### The surface energy and mean nearest-neighbour distance of films with (10-10) faces

Calculations with PET-OMat-S in UPET 0.3.1 give the surface energy and mean nearest-neighbour distance of 9 films with (10-10) faces, collected in the table.

| crystal | crystal structure | film | surface energy (J/m²) | mean nearest-neighbour distance (Å) |
|---|---|---|---|---|
| BN(10-10) | wurtzite | 13.2 Å | 2.038 | 1.522 |
| ScAlN2(10-10) | R-3m | 3.5 Å | 2.014 | 1.948 |
| Cr2AlC(10-10) | P6_3/mmc | 7.3 Å | 2.667 | 2.126 |
| ZnHgS2(10-10) | P6_3mc | 3.4 Å | 0.164 | 2.326 |
| ZnSe(10-10) | wurtzite | 10.3 Å | 0.272 | 2.430 |
| Mg2SnS3(10-10) | P-3m1 | 9.8 Å | 0.634 | 2.498 |
| TiReSi(10-10) | P-62m | 7.8 Å | 2.625 | 2.502 |
| CoPdSn2(10-10) | P-3m1 | 3.4 Å | 0.978 | 2.562 |
| Hf2S(10-10) | P6_3/mmc | 11.7 Å | 1.857 | 2.583 |

Knowing the surface energy of a crystal in this table says little about its mean nearest-neighbour distance. With similar surface energies of 2.038 J/m² and 2.014 J/m², BN(10-10) and ScAlN2(10-10) still differ markedly in mean nearest-neighbour distance: 1.522 Å against 1.948 Å.